Below are 10 crystals of space group P3m1 that contain tellurium with their lattice parameter a and band gap, each calculated in CP2K using PBE+D3.

\begin{tabular}{lrr}
\hline
crystal & a (Å) & band gap (eV) \\
\hline
HgCdTe2 & 4.6333 & 0.000 \\
HgPbTe2 & 4.6174 & 0.292 \\
CdPbTe2 & 4.6087 & 0.587 \\
Hg3Te2S & 4.5023 & 0.000 \\
Hg2TeS & 4.4125 & 0.000 \\
Zn3HgTe4 & 4.3965 & 0.460 \\
ZnPbTe2 & 4.3824 & 0.311 \\
Ga2TeSe & 3.9818 & 0.369 \\
Sn4Te2Se5S & 3.9267 & 0.000 \\
Sn3Te2S4 & 3.8455 & 0.000 \\
\hline
\end{tabular}

- The lattice parameter a ranges from 3.8455 Å for Sn3Te2S4 to 4.6333 Å for HgCdTe2.
- Knowing the band gap of a crystal here says little about its lattice parameter a.
- Going down the group, each step increases the lattice parameter a: ZnPbTe2 4.3824 Å, CdPbTe2 4.6087 Å, HgPbTe2 4.6174 Å.
- Of the crystals listed, 5 contain mercury. Their mean lattice parameter a is 4.5124 Å, that of the others 4.1490 Å.